This page collects the density, band gap and volume per atom of 14 crystals that contain lithium, as calculated with r2SCAN in VASP 6.6.1.

```
crystal        structure  density (g/cm³)  band gap (eV)  volume per atom (Å³)
LiO             P4_2/mmc            1.849          0.000                  10.3
Li2AuGe            F-43m            8.008          0.000                  14.7
LiPtSi      half-Heusler            8.301          0.000                  15.3
Li3MgGa4           P-4m2            4.165          0.000                  16.1
Cs2LiLaF6          Fm-3m            4.869          7.464                  17.9
Li4Pt              Im-3m            3.853          0.000                  19.2
BaLi4MgSi2          Pmm2            2.416          0.000                  21.1
NaLiY2S4              P1            3.269          1.933                  21.3
LiAsCl6              R-3            2.704          1.573                  22.6
Li2InPb         P6_3/mmc            5.631          0.000                  24.8
LiBiSe3             R-3c            5.892          0.000                  25.5
NaLiBi2Te4         I-4m2            6.356          0.563                  31.3
Li2SnTe3            Imm2            4.371          0.680                  32.6
KLi            CsCl type            0.813          0.000                  47.0
```

There is no clear trend linking the band gap to the volume per atom in this set. The volume per atom ranges from 10.3 Å³ for LiO up to 47.0 Å³ for KLi.

Some of these crystals exist only on paper, and calculations like these do not show which of them can be made.